A table of maximum atomic spin moments for crystals that contain silicon

This table brings together 6 crystals that contain silicon and their maximum atomic spin moments. The numbers come from vdW-DF-cx calculations run in VASP. For the geometry, we relied on structures that had already been relaxed with PBEsol. The mean atomic mass is not a result of the calculations. It follows directly from the formula.

```
crystal,structure,max. spin moment of an atom (μB),mean atomic mass (u)
HfMn3Fe3SiGe5,P2,1.8,69.39
CoRuSi2,P2_1,0.6,54.04
NbMnSi,P-62m,0.7,58.64
V2CoPtSi4,Pm,0.3,58.53
Cr3Si,Fm-3m,0.5,46.02
FeMoSi2,P2_1,0.2,51.99
```

As a rule of thumb, the maximum atomic spin moment tends to be larger where the mean atomic mass is higher. There are exceptions. Not every crystal fits, though. V2CoPtSi4 has a higher mean atomic mass than CoRuSi2 (58.53 u against 54.04 u), yet a smaller maximum atomic spin moment (0.3 μB against 0.6 μB). Of all the crystals in the table, HfMn3Fe3SiGe5 has the largest maximum atomic spin moment at 1.8 μB, while FeMoSi2 has the smallest maximum atomic spin moment at 0.2 μB.